The table gives minimum direct gaps for 15 crystals of space group P1, calculated with HSE06@PBE in GPAW. Crystal structures were relaxed with PBEsol before these calculations. The mean atomic mass comes from the formula, not from the calculations.

```
crystal        minimum direct gap (eV)  mean atomic mass (u)
Ge2SnTe2Se                        0.56                   100
Te4Se5                            0.66                   101
Te2Se7                            0.69                    90
Ga3In2AsN4                        1.12                    57
GePbSeS3                          1.46                    76
Al2Ga3InAs4P2                     1.81                    62
GeSnSeS3                          2.72                    61
Mg4SiGeSn2N8                      3.06                    34
Mg4HfSi2SnN8                      4.16                    35
Si4GeSnN8                         4.44                    30
Si2GeSnO8                         5.04                    31
ZrHf2SnO8                         5.26                    58
Si2GeN4                           5.32                    26
HfSiCO6                           6.79                    35
SiO2                              7.54                    20
```

A higher mean atomic mass tends to go with a smaller minimum direct gap, though not in every case. One exception: ZrHf2SnO8 has a higher mean atomic mass than Mg4SiGeSn2N8, 58 u against 34 u, but a larger minimum direct gap, 5.26 eV against 3.06 eV. HfSiCO6 is another exception. It has the higher mean atomic mass (35 u against 30 u for Si4GeSnN8), yet its minimum direct gap is larger, at 6.79 eV against 4.44 eV. Taking the 4 crystals that contain oxygen, the minimum direct gap averages 6.16 eV, against 2.36 eV for the remainder. The mean atomic mass hardly differs between Ga3In2AsN4 and ZrHf2SnO8, 57 u and 58 u. Their minimum direct gap does: 1.12 eV and 5.26 eV.